### Computed shear modulus and Fermi velocity of selected crystals that contain lead

I calculated the shear modulus and Fermi velocity for 11 crystals that contain lead with PBEsol, using GPAW 26.7.0, and list the results below.

```
crystal           shear modulus (GPa)  mean Fermi velocity (×10⁵ m/s)
CuPbO2 (P4/mmm)                  49.2                             4.5
PbBi (CsCl type)                  8.3                            11.7
LiPb (P4/mmm)                    14.5                            13.4
GePb (wurtzite)                  20.3                             4.2
InCuPb2 (P4/mmm)                  9.3                             9.8
NaPb (P4/mmm)                    14.9                            10.7
Li3Pb (Fm-3m)                    18.1                             8.3
Pb2SbF (P4/mmm)                  21.1                             5.5
CdPbSe2 (P4/mmm)                 27.1                             6.7
NaPbO2 (P4/mmm)                  55.9                             7.7
GeSnPb2 (P-4m2)                  16.6                             6.8
```

Where the Fermi velocity is higher, the shear modulus tends to be lower. NaPbO2 goes against this. Its Fermi velocity is higher than that of GePb (7.7 ×10⁵ m/s against 4.2 ×10⁵ m/s), yet its shear modulus is higher (55.9 GPa against 20.3 GPa). The shear modulus ranges from 8.3 GPa for PbBi to 55.9 GPa for NaPbO2.